## The surface energy and mean nearest-neighbour distance of films that contain aluminium

What follows is a table of 8 films that contain aluminium together with their surface energy and mean nearest-neighbour distance. The values are not measured but calculated, using SevenNet-l3i5+D3(BJ) as implemented in SevenNet 0.13.0.

```
crystal,crystal structure,film,surface energy (J/m²),mean nearest-neighbour distance (Å)
AlInAsP(010),Cc,8.2 Å,0.87,2.425
GaAlP2(11-20),R3m,3.9 Å,0.94,2.312
AlInCu2O4(010),C2/m,7.5 Å,1.09,1.875
AlCuNCl(11-20),P3m1,4.9 Å,1.17,1.935
YAlO3(11-20),R-3c,10.5 Å,1.65,1.942
LiAlO2(001),P4_12_12,4.7 Å,1.94,1.747
Al2O3(0001),R-3c,6.5 Å,1.94,1.784
AlN(10-10),wurtzite,10.8 Å,2.60,1.844
```

The mean nearest-neighbour distances range from 1.747 Å for LiAlO2(001) up to 2.425 Å for AlInAsP(010). A tendency can be seen between the two properties, in that a higher surface energy usually comes with a smaller mean nearest-neighbour distance. The tendency does not hold everywhere. Compared with AlInCu2O4(010), YAlO3(11-20) has the higher surface energy (1.65 J/m² against 1.09 J/m²) but a mean nearest-neighbour distance that is larger, 1.942 Å against 1.875 Å.